The surface energy and mean nearest-neighbour distance of films that contain barium

For 10 films that contain barium, the following table gives the surface energy and mean nearest-neighbour distance as calculated with SevenNet-0 in SevenNet.

| crystal | crystal structure | film | surface energy (J/m²) | mean nearest-neighbour distance (Å) |
|---|---|---|---|---|
| Ba6SiGeI4(010) | Fdd2 | 3.6 Å | 0.2 | 3.4043 |
| BaPd2BiSb(010) | Pmm2 | 7.3 Å | 0.4 | 2.8606 |
| BaPbSeS(11-20) | R3m | 9.0 Å | 0.3 | 2.8393 |
| Ba2AuPtAs2(11-20) | P-6m2 | 6.7 Å | 0.5 | 2.7614 |
| BaSi2(11-20) | P6/mmm | 4.1 Å | 0.4 | 2.7425 |
| BaCd2P2(10-11) | P-3m1 | 3.4 Å | 0.4 | 2.7085 |
| BaZrS3(001) | Pnma | 10.4 Å | 0.4 | 2.6206 |
| BaNi2As2(100) | I4/mmm | 8.2 Å | 0.6 | 2.5053 |
| Ba2IrO4(100) | I4/mmm | 4.0 Å | 0.5 | 2.1878 |
| Ba2LaTaO6(010) | C2/m | 9.2 Å | 1.0 | 2.1746 |

- Ba2LaTaO6(010) has the highest surface energy in the table, 1.0 J/m², and Ba6SiGeI4(010) has the lowest, 0.2 J/m².
- Where the mean nearest-neighbour distance is larger, the surface energy is mostly lower.
- Ba2AuPtAs2(11-20) and BaZrS3(001) go against this tendency: Ba2AuPtAs2(11-20) has the larger mean nearest-neighbour distance (2.7614 Å against 2.6206 Å), yet its surface energy is higher (0.5 J/m² against 0.4 J/m²).